To get a feel for how such data can be read, we start from a table of 12 films that contain yttrium. Their minimum direct gap, ionisation energy, electron affinity and surface energy were calculated with PBEsol in VASP.

| crystal | crystal structure | film | minimum direct gap (eV) | ionisation energy (eV) | electron affinity (eV) | surface energy (J/m²) |
|---|---|---|---|---|---|---|
| Y2ScGaN4(010) | Cm | 6.5 Å | 1.18 | 3.2 | 1.999 | 1.6 |
| YAlN2(11-20) | R-3m | 6.4 Å | 1.34 | 3.3 | 1.968 | 1.7 |
| YScAlN3(11-20) | P3m1 | 6.4 Å | 1.46 | 3.4 | 2.061 | 2.1 |
| YScIn2N4(010) | C2/m | 6.7 Å | 0.29 | 4.1 | 3.795 | 2.0 |
| LaLuY2O6(11-20) | P3m1 | 5.5 Å | 2.79 | 4.1 | 1.435 | 1.4 |
| YSc2In3N6(100) | C2/m | 7.0 Å | 1.72 | 4.3 | 3.095 | 1.2 |
| La2LuYO6(11-20) | P3m1 | 3.8 Å | 2.93 | 4.5 | 1.554 | 1.0 |
| NaLiY2Se4(010) | C2/m | 8.1 Å | 1.98 | 5.0 | 3.021 | 0.8 |
| Ba2YNbO6(110) | Fm-3m | 11.9 Å | 2.59 | 5.2 | 2.643 | 1.3 |
| YTlS2(11-20) | R-3m | 4.0 Å | 2.43 | 5.4 | 2.980 | 0.5 |
| YAlO3(100) | Pnma | 10.7 Å | 3.58 | 6.3 | 2.765 | 1.6 |
| YNbO4(001) | P2/c | 13.1 Å | 3.52 | 7.2 | 3.897 | 1.0 |

Reading down the column, we find that the minimum direct gap is largest for YAlO3(100), at 3.58 eV, and smallest for YScIn2N4(010), at 0.29 eV. There is a clear trend between the minimum direct gap and the ionisation energy. On the whole, the crystals with a larger minimum direct gap also show a higher ionisation energy. We should not expect the rule to hold for every pair. For LaLuY2O6(11-20) and NaLiY2Se4(010), the minimum direct gap values are 2.79 eV and 1.98 eV, so LaLuY2O6(11-20) has the larger one, but the ionisation energy values are 4.1 eV and 5.0 eV, and the ionisation energy of LaLuY2O6(11-20) is lower.